### Computed ionisation energy and electron affinity for single layers

The table below lists the ionisation energy and electron affinity of 8 single layers, calculated at the PBE level with SIESTA. All calculations were carried out on structures that had been relaxed beforehand using PBE+D3(BJ).

| crystal | ionisation energy (eV) | electron affinity (eV) |
|---|---|---|
| HfIN | 4.765 | 3.9 |
| CrMoGe2Te6 | 4.893 | 4.8 |
| VAgP2Se6 | 4.944 | 4.9 |
| GaTe | 5.154 | 3.5 |
| Bi2Te3 | 5.309 | 4.2 |
| ZrHfSe4 | 5.589 | 5.1 |
| ZrHf2S6 | 6.374 | 5.2 |
| HfSn2S6 | 6.794 | 5.9 |

A higher ionisation energy is mostly found in crystals whose electron affinity is also larger. Not all pairs follow the trend. For CrMoGe2Te6, the electron affinity is larger than for GaTe (4.8 eV against 3.5 eV), while the ionisation energy of CrMoGe2Te6 (4.893 eV) is lower than that of GaTe (5.154 eV). Averaged over the 3 crystals that contain tellurium, the electron affinity is 4.2 eV, compared with 5.0 eV for the others.